**Mean nearest-neighbour distance, formation energy and band gap of crystals of space group C2/c**

Below are the mean nearest-neighbour distance, formation energy and band gap of 12 crystals of space group C2/c. The calculations used HSE06 as implemented in the unnamed code.

| crystal | mean nearest-neighbour distance (Å) | formation energy (eV/atom) | band gap (eV) |
|---|---|---|---|
| LaNbO4 | 1.961 | -3.27 | 5.5 |
| Ta2O5 | 1.887 | -2.93 | 4.7 |
| V2O5 | 1.666 | -2.26 | 2.8 |
| SrCoGe2O6 | 1.848 | -2.04 | 3.5 |
| CaO2 | 1.775 | -1.98 | 5.5 |
| LaBiO4 | 2.098 | -1.97 | 2.7 |
| LaNbS4 | 2.450 | -1.53 | 1.2 |
| BaTiS4 | 2.319 | -1.48 | 2.3 |
| ScBiS2 | 2.606 | -1.39 | 0.0 |
| ScSbS2 | 2.572 | -1.29 | 0.0 |
| Ta2Se5 | 2.421 | -0.61 | 0.4 |
| AuSbTe | 2.713 | -0.14 | 0.8 |

There is a tendency for the band gap to be smaller when the mean nearest-neighbour distance is larger. LaNbO4 and V2O5 run counter to this tendency. The mean nearest-neighbour distance of LaNbO4 (1.961 Å) exceeds that of V2O5 (1.666 Å), whereas the band gap of LaNbO4 (5.5 eV) is larger than that of V2O5 (2.8 eV). The mean nearest-neighbour distance ranges from 1.666 Å for V2O5 to 2.713 Å for AuSbTe.